Maximum atomic spin moment and mean nearest-neighbour distance of films with (11-20) faces

Calculations with PBEsol in GPAW 26.7.0 provided the maximum atomic spin moment and mean nearest-neighbour distance of the 17 films with (11-20) faces in the table.

| crystal | crystal structure | film | max. spin moment of an atom (μB) | mean nearest-neighbour distance (Å) |
|---|---|---|---|---|
| MnCdTe2(11-20) | P-3m1 | 8.3 Å | 4.133 | 2.8218 |
| NaCrSe2(11-20) | R-3m | 5.6 Å | 2.927 | 2.5587 |
| SrMn2As2(11-20) | P-3m1 | 5.9 Å | 2.696 | 2.4950 |
| TiCrSe2(11-20) | P-3m1 | 3.6 Å | 3.116 | 2.4839 |
| VSe(11-20) | – | 7 Å, Se at the surface | 1.845 | 2.4698 |
| CoPd(11-20) | WC type | 6.6 Å | 1.983 | 2.4287 |
| AlCo(11-20) | R-3m | 6.7 Å | 1.046 | 2.4160 |
| Al2CoCu3(11-20) | R-3m | 3.9 Å | 1.159 | 2.4099 |
| V2PSe(11-20) | – | 7 Å, P at the surface | 1.379 | 2.3636 |
| CoCu(11-20) | WC type | 6.1 Å | 1.834 | 2.3632 |
| MnZnS2(11-20) | P3m1 | 7.7 Å | 4.175 | 2.2907 |
| Ti2CoO3(11-20) | – | 8 Å, Co at the surface | 1.409 | 2.0479 |
| Ta6Cr4C5(11-20) | – | 8 Å, Cr at the surface | 1.499 | 2.0368 |
| Mg3Zn5Ni2O10(11-20) | – | 8 Å, Ni at the surface | 1.444 | 2.0148 |
| V2C(11-20) | CdI2 type | 5.7 Å | 0.555 | 1.9645 |
| MnZnO2(11-20) | P-6m2 | 3.6 Å | 4.221 | 1.9567 |
| Mn2Al3B10(11-20) | – | 8 Å, Mn at the surface | 2.239 | 1.8942 |

Sorting the crystals by maximum atomic spin moment does not produce any clear ordering in mean nearest-neighbour distance. MnZnO2(11-20) has the largest maximum atomic spin moment of all entries, 4.221 μB, while V2C(11-20) has the smallest maximum atomic spin moment, 0.555 μB.